# Crystals of space group I-4m2 that contain oxygen compared by volume per atom and longitudinal speed of sound

For 12 crystals of space group I-4m2 that contain oxygen, the volume per atom and longitudinal speed of sound given here were calculated with PBEsol, using the unnamed code.

\begin{tabular}{lrr}
\hline
crystal & volume per atom (Å³) & longitudinal speed of sound (km/s) \\
\hline
TiSiO4 & 10.0 & 9.446 \\
TiWO4 & 10.8 & 6.763 \\
LuTaSi2O8 & 10.8 & 7.216 \\
TiVO4 & 10.9 & 7.694 \\
YTaSi2O8 & 11.0 & 7.785 \\
Hf2SiGeO8 & 11.2 & 6.956 \\
ZrHfGe2O8 & 11.7 & 7.102 \\
LaTaSi2O8 & 11.7 & 6.979 \\
LaTaSiGeO8 & 12.1 & 6.833 \\
Lu2VAsO8 & 12.6 & 5.830 \\
Th2SiGeO8 & 13.8 & 5.944 \\
NbInO4 & 13.9 & 6.393 \\
\hline
\end{tabular}

In general, a larger volume per atom goes together with a lower longitudinal speed of sound in this set, although the relation is not strict. One departure from this pattern concerns ZrHfGe2O8 and TiWO4. The volume per atom of ZrHfGe2O8 is larger (11.7 Å³ against 10.8 Å³), while its longitudinal speed of sound is higher (7.102 km/s against 6.763 km/s). With 9.446 km/s, TiSiO4 shows the highest longitudinal speed of sound of the set, while Lu2VAsO8, with 5.830 km/s, shows the lowest. Of the crystals listed, 3 contain titanium. Their longitudinal speed of sound averages 7.968 km/s, while the remaining crystals average 6.782 km/s.